## Calculated gap between filled and empty levels and maximum shift of a host atom for point defects in crystals that contain silicon

The table covers 9 point defects in crystals that contain silicon. For each one it lists the gap between filled and empty levels and maximum shift of a host atom, as calculated in VASP 6.6.1 with LDA.

| crystal | crystal structure | defect | gap between filled and empty levels (eV) | max. shift of a host atom (Å) |
|---|---|---|---|---|
| Mg2SiGeN4 | P2_1 | Ge-on-Si antisite, cell of 32 atoms | 3.598 | 0.100 |
| ZrSiO4 | I4_1/amd | O vacancy, cell of 35 atoms | 2.619 | 0.237 |
| SiO2 | P4_32_12 | Si interstitial, cell of 25 atoms | 1.657 | 0.799 |
| SiGeN2O | Cc | N interstitial, cell of 31 atoms | 0.956 | 1.454 |
| SiC | P3m1 | Si vacancy (site 2 of 5), cell of 39 atoms | 0.452 | 0.312 |
| TiSiN2O | P2_1 | Ti vacancy, cell of 29 atoms | 0.030 | 0.785 |
| ZrSi5N8 | I-4 | Si vacancy (site 2 of 2), cell of 27 atoms | 0.019 | 1.093 |
| Ru4Si3Ge | R3 | Ru vacancy (next to 1 Ge, 6 Ru and 6 Si), cell of 31 atoms | 0.000 | 0.187 |
| SiGe5N8 | I-4 | H interstitial, cell of 29 atoms | 0.000 | 0.116 |

The gap between filled and empty levels and the maximum shift of a host atom of these crystals do not follow each other in any clear way.